Each row is one of 10 films that contain scandium, with its band gap, ionisation energy, mean nearest-neighbour distance and electron affinity as calculated with PBEsol in VASP 6.6.1.

| crystal | crystal structure | film | band gap (eV) | ionisation energy (eV) | mean nearest-neighbour distance (Å) | electron affinity (eV) |
|---|---|---|---|---|---|---|
| ScAl2InO6(10-10) | P-3m1 | 5.6 Å | 2.4 | 6.423 | 1.89 | 4.0 |
| ScAl3N4(11-20) | P3m1 | 4.8 Å | 1.9 | 4.821 | 1.86 | 2.9 |
| ScInN2(10-10) | R-3m | 3.8 Å | 0.4 | 4.421 | 2.13 | 4.0 |
| Sc2GaN3(10-10) | P-3m1 | 10.8 Å | 1.1 | 4.344 | 2.05 | 3.3 |
| ScGa2InO6(10-10) | P-3m1 | 8.6 Å | 1.8 | 6.379 | 1.95 | 4.5 |
| ScZnInO4(11-20) | R3m | 3.4 Å | 2.4 | 6.018 | 1.96 | 3.7 |
| Sc2GeTe4(100) | I-4m2 | 5.8 Å | 0.7 | 4.960 | 2.76 | 4.3 |
| ScInSeS(11-20) | – | 7 Å, Se at the surface | 1.0 | 4.748 | 2.59 | 3.8 |
| ScTaO4(100) | I-4m2 | 7.8 Å | 3.4 | 7.100 | 1.94 | 3.7 |
| ScInS2(11-20) | – | 7 Å, S at the surface | 1.0 | 4.999 | 2.51 | 4.0 |

There's a trend here: go to a larger mean nearest-neighbour distance and the band gap tends to be smaller. Not every pair fits. With 2.59 Å, ScInSeS(11-20) has a larger mean nearest-neighbour distance than ScInN2(10-10) (2.13 Å), and still its band gap of 1.0 eV is larger than that of ScInN2(10-10), 0.4 eV. Of all the crystals here, Sc2GeTe4(100) gives the largest mean nearest-neighbour distance, 2.76 Å, and ScAl3N4(11-20) the smallest mean nearest-neighbour distance, 1.86 Å. In mean nearest-neighbour distance, ScGa2InO6(10-10) and ScTaO4(100) are almost level, 1.95 Å against 1.94 Å. In band gap they are clearly apart, 1.8 eV against 3.4 eV.